Young's modulus, transverse speed of sound and volume per atom in a set of crystals of three elements

Listed here are 9 crystals of three elements together with their Young's modulus, transverse speed of sound and volume per atom, each value having been calculated at the SevenNet-0 level in SevenNet.

```
crystal          structure  Young's modulus (GPa)  transverse speed of sound (km/s)  volume per atom (Å³)
CsMnH3    cubic perovskite                     75                               2.6                 13.63
NiCuRu                P3m1                    131                               2.2                 12.31
Nb4S5O5                P-1                     31                               1.9                 22.90
Ag6AuPd             P4/mmm                     51                               1.3                 17.72
GaIn3H12              R-3m                     36                               2.3                 15.23
MgSiO3                Ibam                     90                               3.8                 14.39
Ta2NbN3                 P3                    221                               2.6                 11.60
HfWN                  P3m1                    207                               2.2                 13.66
GaIn4As5              Imm2                     49                               1.9                 28.42
```

At the upper end of the range of Young's moduli stands Ta2NbN3 with 221 GPa, and at the lower end Nb4S5O5 with 31 GPa. As a rule, those crystals whose Young's modulus is higher have a volume per atom that is smaller. An exception is Ag6AuPd compared with GaIn3H12. Its Young's modulus is higher: 51 GPa versus 36 GPa. Its volume per atom is larger: 17.72 Å³ versus 15.23 Å³.